Using UPET, the mean nearest-neighbour distance and lattice parameter c of 6 crystals of space group Cc that contain sulfur were calculated with PET-OMAD-S+D3(BJ). The results are set out in the table below.

| crystal | mean nearest-neighbour distance (Å) | c (Å) |
|---|---|---|
| Ga2S3 | 2.2374 | 6.92 |
| ZnSiS3 | 2.1298 | 6.00 |
| Cd3Se2S | 2.5347 | 7.27 |
| Al2S3 | 2.2165 | 6.90 |
| AlAgSeS | 2.3289 | 6.60 |
| BaSeS | 2.5781 | 8.97 |

By and large, lattice parameter c and mean nearest-neighbour distance rise together in this table, with a larger lattice parameter c usually meaning a larger mean nearest-neighbour distance. The tendency has exceptions. One is Ga2S3, which has a larger lattice parameter c than AlAgSeS (6.92 Å against 6.60 Å) but a mean nearest-neighbour distance of 2.2374 Å, smaller than the 2.3289 Å of AlAgSeS. No crystal in the table exceeds BaSeS in lattice parameter c, which reaches 8.97 Å there, and none falls below ZnSiS3, at 6.00 Å. If we separate the 3 crystals that contain selenium from the rest, we find a mean lattice parameter c of 7.61 Å for them and of 6.61 Å for the others.